Density of states near the Fermi level and work function for a set of films with (111) faces

For 7 films with (111) faces, density of states near the Fermi level and work function were calculated with LDA using Quantum ESPRESSO. The results are given below. The crystal structures were relaxed with r2SCAN beforehand.

| crystal | crystal structure | film | DOS within 0.2 eV of the Fermi level (states/eV per atom) | work function (eV) |
|---|---|---|---|---|
| Al3Cu(111) | Cu3Au type | 9.0 Å | 0.38 | 4.20 |
| CdPt3(111) | Cu3Au type | 11.5 Å | 1.01 | 5.40 |
| HgPt3(111) | Cu3Au type | 11.6 Å | 1.03 | 5.59 |
| FeCo3(111) | Cu3Au type | 8.0 Å | 1.06 | 5.34 |
| Ni3Ge(111) | Cu3Au type | 10.2 Å | 1.12 | 5.24 |
| TiNi3(111) | Cu3Au type | 4.1 Å | 1.17 | 5.05 |
| Ru2P(111) | antifluorite | 6.3 Å | 1.46 | 4.95 |

Of all entries, HgPt3(111) shows the largest work function (5.59 eV) and Al3Cu(111) the smallest (4.20 eV). Density of states near the Fermi level and work function show no consistent connection in these data.